### Calculated mean nearest-neighbour distance and layer spacing for a set of sheets that contain selenium

Tabulated are calculated mean nearest-neighbour distance and layer spacing (MACE-MPA-0+D3(BJ), MACE 0.3.16) for 12 sheets that contain selenium.

```
crystal                          form  mean nearest-neighbour distance (Å)  layer spacing (Å)
GaInSe2                      3 layers                               2.5771               8.32
ScBiTeSe2                    3 layers                               2.8273               9.64
MoSe2                        5 layers                               2.5339               6.57
WMoSe4                       2 layers                               2.5306               6.52
GaInSeS       turned 180°, Se over Ga                               2.5243               8.16
SnSeS                        3 layers                               2.6302               5.96
ZrSe2                        5 layers                               2.6922               6.11
Ga2TeSe                      3 layers                               2.5045               8.02
GaSe             parallel, Se over Se                               2.4612               9.00
MoTeSe                       4 layers                               2.6046               6.73
Bi2Sb2Te4SeS                 2 layers                               2.9445               9.75
ZrSeS                        2 layers                               2.6065               5.90
```

Layer spacing and mean nearest-neighbour distance show no clear relation in this table. Bi2Sb2Te4SeS has the largest mean nearest-neighbour distance (2.9445 Å), GaSe the smallest (2.4612 Å).